For 9 scandium vacancies, the maximum gap near the Fermi level, outward shift of the neighbours and maximum atomic spin moment were computed with r2SCAN, using the unnamed plane-wave code. The results are given in the table.

```
crystal     crystal structure                                      defect  max. gap near the Fermi level (eV)  mean outward shift of neighbours (Å)  max. spin moment of an atom (μB)
Sc3Al2GaN6                 R3                Sc vacancy, cell of 23 atoms                                 1.5                                 0.021                              0.60
ScAlN2                     Cm  Sc vacancy (site 2 of 3), cell of 35 atoms                                 1.2                                 0.068                              0.46
ScAlInN3                P-3m1                Sc vacancy, cell of 47 atoms                                 1.5                                 0.105                              0.45
ScHfTaO6               P4_2nm                Sc vacancy, cell of 35 atoms                                 3.2                                 0.155                              0.54
Sc3AlGa2N6                 Cm  Sc vacancy (site 1 of 3), cell of 35 atoms                                 1.3                                 0.155                              0.63
Sc2O3                    C2/m  Sc vacancy (site 3 of 3), cell of 44 atoms                                 3.3                                 0.157                              0.59
SrSc2O4                  Cmcm                Sc vacancy, cell of 41 atoms                                 2.5                                 0.158                              0.80
Sc2GaInN4                P3m1  Sc vacancy (site 2 of 2), cell of 31 atoms                                 0.4                                 0.198                              0.65
ScInN2                 Pmn2_1                Sc vacancy, cell of 31 atoms                                 0.5                                 0.284                              0.69
```

- The Sc vacancy in ScInN2 has the largest outward shift of the neighbours in the table (0.284 Å), and the Sc vacancy in Sc3Al2GaN6 the smallest (0.021 Å).
- The maximum atomic spin moment and the outward shift of the neighbours tend to go together in this table: a larger maximum atomic spin moment usually comes with a larger outward shift of the neighbours.
- The Sc vacancy in Sc3Al2GaN6 and the Sc vacancy in ScAlInN3 go against this trend. The Sc vacancy in Sc3Al2GaN6 has the larger maximum atomic spin moment of the two (0.60 μB against 0.45 μB), yet its outward shift of the neighbours (0.021 Å) is smaller than that of the Sc vacancy in ScAlInN3 (0.105 Å).